Using VASP and r2SCAN+rVV10, the band gap, volume per atom and density were calculated for 12 crystals that contain magnesium. The results are tabulated below.

| crystal | band gap (eV) | volume per atom (Å³) | density (g/cm³) |
|---|---|---|---|
| Mg2TeSe (P-4m2) | 2.48 | 29.474 | 3.59 |
| Mg2AsBr (R3m) | 0.46 | 28.187 | 3.00 |
| Mg3Bi2S2Cl8 (C2/m) | 2.23 | 24.239 | 3.83 |
| Mg4Te3S (Cm) | 2.41 | 30.267 | 3.51 |
| MgSiAs2 (I-42d) | 1.44 | 23.199 | 3.62 |
| MgHfN2 (R-3m) | 1.61 | 11.067 | 8.66 |
| MgPSe3 (R-3) | 2.44 | 23.819 | 4.07 |
| Y4MgP4O (P-43m) | 0.38 | 21.413 | 4.03 |
| MgSnN2 (P3m1) | 0.00 | 13.948 | 5.09 |
| MgCdCu2O4 (P4mm) | 0.00 | 12.670 | 5.37 |
| Mg2AsPSe6 (R3) | 1.92 | 24.348 | 4.29 |
| SrMgS2 (P4/mmm) | 2.25 | 23.052 | 3.17 |

The densities range from 3.00 g/cm³ for Mg2AsBr to 8.66 g/cm³ for MgHfN2. Crystals with a larger volume per atom tend to have a lower density, although the trend is not without exceptions.

One departure concerns Mg2AsPSe6 and SrMgS2. The volume per atom is 24.348 Å³ for Mg2AsPSe6 and 23.052 Å³ for SrMgS2, while the density is 4.29 g/cm³ and 3.17 g/cm³ respectively, so the density of Mg2AsPSe6 is higher despite the larger volume per atom. Although Mg2AsPSe6 has the larger volume per atom, it is the denser of the two because its atoms are heavier on average, with a mean atomic mass of 63 u against 44 u for SrMgS2. Density is the mean atomic mass divided by the volume per atom, so the heavier atoms account for the difference.